This table gives band gaps for 13 crystals that contain oxygen. None of these values are measured. They come from LDA calculations carried out in Elk 10.4.9. We took the structures as relaxed with PBE and did not relax them again. The mean atomic mass is included for reference. It is fixed by the formula, not computed.

<table>
<tr><th>crystal</th><th>band gap (eV)</th><th>mean atomic mass (u)</th></tr>
<tr><td>ZrO2 (P4_2/nmc)</td><td>3.951</td><td>41</td></tr>
<tr><td>Zr2HfSnO8 (P-42m)</td><td>3.655</td><td>51</td></tr>
<tr><td>SrHfO3 (R3m)</td><td>3.612</td><td>63</td></tr>
<tr><td>Zr2HfO6 (P-3m1)</td><td>3.262</td><td>51</td></tr>
<tr><td>BaZrO3 (cubic perovskite)</td><td>3.048</td><td>55</td></tr>
<tr><td>Ba2ScNbO6 (Fm-3m)</td><td>2.643</td><td>51</td></tr>
<tr><td>BaTiO3 (R3m)</td><td>2.529</td><td>47</td></tr>
<tr><td>TiO2 (P4_2/mnm)</td><td>1.751</td><td>27</td></tr>
<tr><td>Sc2HfPbO6 (P4/mmm)</td><td>0.847</td><td>57</td></tr>
<tr><td>LiCoO2 (R-3m)</td><td>0.827</td><td>24</td></tr>
<tr><td>In2O (Pn-3m)</td><td>0.000</td><td>82</td></tr>
<tr><td>SrNbO3 (cubic perovskite)</td><td>0.000</td><td>46</td></tr>
<tr><td>CaCoO2 (P4/mmm)</td><td>0.000</td><td>33</td></tr>
</table>

The band gap and the mean atomic mass do not appear to be related in any clear way for these crystals.